The table below lists the volume per atom and effective hole mass of 13 crystals that contain aluminium, as calculated with r2SCAN in the unnamed plane-wave code.

\begin{tabular}{lrrr}
\hline
crystal & structure & volume per atom (Å³) & hole mass (mₑ) \\
\hline
AlGa2Sb3 & P3m1 & 29.04 & 0.115 \\
AlAuSe2 & I-42d & 24.21 & 0.271 \\
AlGa4P4N & R3m & 18.23 & 0.269 \\
ScAl2GaO6 & P2\_1/c & 9.80 & 1.457 \\
AlAuS2 & I-42d & 20.83 & 0.765 \\
AlIn4N5 & R3m & 14.54 & 0.132 \\
CaHfAl2O6 & P4/mmm & 9.67 & 0.829 \\
Al2InAs2P & I-4m2 & 23.73 & 0.245 \\
Al2GaInN4 & Pm & 11.80 & 0.614 \\
SrZrAl2O6 & P4/mmm & 10.01 & 0.820 \\
Al3Ga3As4P2 & P1 & 21.98 & 0.235 \\
Al2Ga2SbAs3 & Amm2 & 24.37 & 0.173 \\
Al6Sb5P & Pmm2 & 27.78 & 0.285 \\
\hline
\end{tabular}

On the whole, crystals with a larger volume per atom have a smaller effective hole mass. The tendency does not hold in every case. Compare Al6Sb5P and AlIn4N5: the former has the larger volume per atom (27.78 Å³ against 14.54 Å³), but its effective hole mass is larger (0.285 mₑ against 0.132 mₑ). A comparison of ScAl2GaO6 and CaHfAl2O6 is instructive. Their volumes per atom nearly coincide, at 9.80 Å³ and 9.67 Å³, while their effective hole masses are 1.457 mₑ and 0.829 mₑ.